A table of crystals that contain titanium with mean nearest-neighbour distance and density of states near the Fermi level

So we have 11 crystals that contain titanium. For each, the table shows the mean nearest-neighbour distance and density of states near the Fermi level, calculated with PBEsol. The code was VASP 6.6.1.

| crystal | mean nearest-neighbour distance (Å) | DOS within 0.2 eV of the Fermi level (states/eV per atom) |
|---|---|---|
| Ti2In (P6_3/mmc) | 2.74 | 1.3 |
| TiAl4Ag2Mo (P4/mmm) | 2.70 | 0.6 |
| LiTi2 (P6_3/mmc) | 2.63 | 1.5 |
| TiNbGe2 (R-3m) | 2.57 | 0.6 |
| Ti2MnAl2FeCu2 (P-4m2) | 2.54 | 0.7 |
| Ti3Co2NiSi3 (Amm2) | 2.39 | 0.8 |
| Ti2CS (P6_3/mmc) | 2.22 | 0.2 |
| ZrTi3C4 (Cmmm) | 2.17 | 0.2 |
| TiTa2Nb2N5 (R-3m) | 2.17 | 0.4 |
| TiTa4VC4 (C2/m) | 2.14 | 0.3 |
| TiAlN2 (P4/nmm) | 2.03 | 0.2 |

The mean nearest-neighbour distance runs from 2.03 Å for TiAlN2 up to 2.74 Å for Ti2In. Now compare the mean nearest-neighbour distance with the density of states near the Fermi level. A larger mean nearest-neighbour distance mostly comes with a higher density of states near the Fermi level. The trend isn't perfect. Compare TiAl4Ag2Mo with Ti3Co2NiSi3. Mean nearest-neighbour distance: 2.70 Å and 2.39 Å. Density of states near the Fermi level: 0.6 states/eV per atom and 0.8 states/eV per atom. So TiAl4Ag2Mo has the larger mean nearest-neighbour distance, but its density of states near the Fermi level is lower.